Computed minimum optical phonon frequency and mean nearest-neighbour distance for crystals that contain nickel

Here are the minimum optical phonon frequency and mean nearest-neighbour distance of 8 crystals that contain nickel. None of these values is taken from experiment: each comes from my own SevenNet-0 calculation in SevenNet 0.13.0.

```
crystal,min. optical phonon at Γ (cm⁻¹),mean nearest-neighbour distance (Å)
CoNi3W8 (Pm-3m),-60.71,2.49
SrCaNi4As4 (C2/m),16.50,2.52
NiAg2Sn (Pmmn),16.85,2.75
Ni3B (R-3c),64.83,1.92
HfNi2Sb (Heusler),110.89,2.72
CoNiSiGe (P4mm),132.69,2.36
AlNiCuAg (F-43m),133.95,2.60
TiNi2B (Heusler),139.74,2.35
```

The minimum optical phonon frequency ranges from -60.71 cm⁻¹ for CoNi3W8 up to 139.74 cm⁻¹ for TiNi2B. The minimum optical phonon frequency and the mean nearest-neighbour distance do not appear to be related in any clear way here.

I read the negative value among the phonon frequencies as an imaginary frequency. Its presence means the structure is unstable in this form.